The calculations cover 8 sheets that contain titanium. They were run with PBEsol in GPAW. The table collects the resulting mean nearest-neighbour distance, effective hole mass and electron affinity.

```
crystal      mean nearest-neighbour distance (Å)  hole mass (mₑ)  electron affinity (eV)
ZrTiSn2S8                                   2.46           0.625                   5.766
Hf2TiSnS8                                   2.48           0.327                   5.796
ZrTiSn2Se8                                  2.60           0.626                   5.455
Hf2TiS6                                     2.47           0.201                   5.589
ZrHf2Ti2S10                                 2.45           0.194                   5.555
ZrHfTiSnS8                                  2.48           0.329                   5.660
Zr2TiSnS8                                   2.49           0.334                   5.691
TiSn3S8                                     2.51           0.299                   5.978
```

The range of the electron affinity runs from 5.455 eV for ZrTiSn2Se8 to 5.978 eV for TiSn3S8. Compare the mean nearest-neighbour distance with the electron affinity. No clear pattern connects the two in this table. The mean electron affinity is 5.625 eV for the 5 crystals that contain zirconium. It is 5.788 eV for the others.